# Net spin moment per atom and lattice parameter a of crystals of the WC type

The values in the table are computed ones: the net spin moment per atom and lattice parameter a of 7 crystals of the WC type, from PBE runs in SIESTA.

```
crystal  net moment per atom (μB)  a (Å)
NiPt                        0.556  2.723
CoAg                        0.877  2.709
CoPd                        1.099  2.688
CoPt                        1.119  2.723
CoRh                        1.228  2.660
FeNi                        1.646  2.517
FeCo                        2.079  2.504
```

If you compare two crystals from the table, the one with the larger lattice parameter a usually has the smaller net spin moment per atom. The tendency does not hold for CoPt and CoAg. The lattice parameter a of CoPt is larger, 2.723 Å compared with 2.709 Å, but its net spin moment per atom, 1.119 μB, is larger than that of CoAg, 0.877 μB.